### Maximum atomic spin moment and gap between filled and empty levels in a set of point defects in crystals that contain oxygen

Calculations with LAK in VASP provide the maximum atomic spin moment and gap between filled and empty levels of 10 point defects in crystals that contain oxygen, which are given in the table below. The calculations use structures that had previously been relaxed with PBEsol.

```
crystal,crystal structure,defect,max. spin moment of an atom (μB),gap between filled and empty levels (eV)
MnCr2O4,spinel,"Bi-doped, cell of 28 atoms",4.37,0.00
K2V2MnO7,P-42_1m,"Zr-doped, cell of 24 atoms",4.26,0.35
CaNi2O4,I4_1/a,"Ni vacancy, cell of 27 atoms",0.88,0.46
Si2SnO6,C2/c,"Si vacancy, cell of 35 atoms",1.11,1.14
Al3InO6,R3,"Pb-doped, cell of 40 atoms",0.22,0.42
SrCu2O2,I4_1/amd,25% Co,1.97,1.59
NiO,R-3m,"Ni vacancy, cell of 27 atoms",1.62,0.00
Sr2PdO3,Immm,"Fe-doped, cell of 30 atoms",3.19,0.29
ScInCu2O4,R-3m,"Cu-on-Sc antisite, cell of 32 atoms",0.81,0.14
ZrHfGe2O8,I-4m2,"Al-doped, cell of 36 atoms",0.16,0.05
```

In this table, the gap between filled and empty levels and the maximum atomic spin moment show no clear relation. Bi-doped MnCr2O4 shows the largest maximum atomic spin moment in the table (4.37 μB), while the smallest belongs to Al-doped ZrHfGe2O8 (0.16 μB).